### Table of density of states near the Fermi level and mean nearest-neighbour distance for films that contain vanadium

We computed the density of states near the Fermi level and mean nearest-neighbour distance of 20 films that contain vanadium at the PBEsol level in the unnamed code, and the table gathers the values.

| crystal | crystal structure | film | DOS within 0.2 eV of the Fermi level (states/eV per atom) | mean nearest-neighbour distance (Å) |
|---|---|---|---|---|
| VIr3(100) | I4/mmm | 9.5 Å | 1.0 | 2.58 |
| V3Cu2(001) | I4/mmm | 6.9 Å | 1.3 | 2.54 |
| V8Au(110) | I4/mmm | 6.3 Å | 1.7 | 2.53 |
| TiVGe2(100) | Imm2 | 4.8 Å | 0.9 | 2.49 |
| VRu(110) | CsCl type | 4.2 Å | 1.1 | 2.47 |
| VSi2(11-20) | P6_222 | 9.8 Å | 0.7 | 2.45 |
| V2CoRhGe2(100) | Pmn2_1 | 7.4 Å | 1.0 | 2.32 |
| Ti3Ta2VC3(11-20) | – | 9 Å, V at the surface | 0.8 | 2.04 |
| TiVC2(110) | P4/mmm | 8.4 Å | 0.3 | 2.04 |
| NbVC2(11-20) | P-6m2 | 8.8 Å | 0.6 | 2.03 |
| V3GeN(110) | Cmcm | 8.6 Å | 0.9 | 2.02 |
| ZrVC2(10-10) | R-3m | 4.5 Å | 0.8 | 2.01 |
| ZrTiVN3(11-20) | P3m1 | 6.1 Å | 0.5 | 1.99 |
| Ti3V10Mo2C10(11-20) | – | 7 Å, Mo at the surface | 0.7 | 1.98 |
| TaVC2(10-10) | R-3m | 5.3 Å | 0.5 | 1.96 |
| Nb2VWO8(010) | Cmm2 | 3.4 Å | 0.4 | 1.94 |
| Li4VMnO4F2(100) | – | 9 Å, Mn at the surface | 0.2 | 1.91 |
| Ti2VO5(001) | – | 10 Å, V at the surface | 0.5 | 1.87 |
| TiVO4(100) | P-42_1m | 4.6 Å | 0.4 | 1.79 |
| VO2(101) | P4_2/mnm | 9.5 Å | 0.4 | 1.79 |

V8Au(110) has the highest density of states near the Fermi level in the table, at 1.7 states/eV per atom, and Li4VMnO4F2(100) has the lowest density of states near the Fermi level, at 0.2 states/eV per atom. As a rule, though not a strict one, the density of states near the Fermi level increases along with the mean nearest-neighbour distance. One departure concerns TiVC2(110) and Ti3V10Mo2C10(11-20). With 2.04 Å, TiVC2(110) has a larger mean nearest-neighbour distance than Ti3V10Mo2C10(11-20) with 1.98 Å, but its density of states near the Fermi level is lower: 0.3 states/eV per atom compared with 0.7 states/eV per atom. Averaged over the 5 crystals that contain oxygen, the density of states near the Fermi level is 0.4 states/eV per atom. For the remaining crystals it is 0.9 states/eV per atom.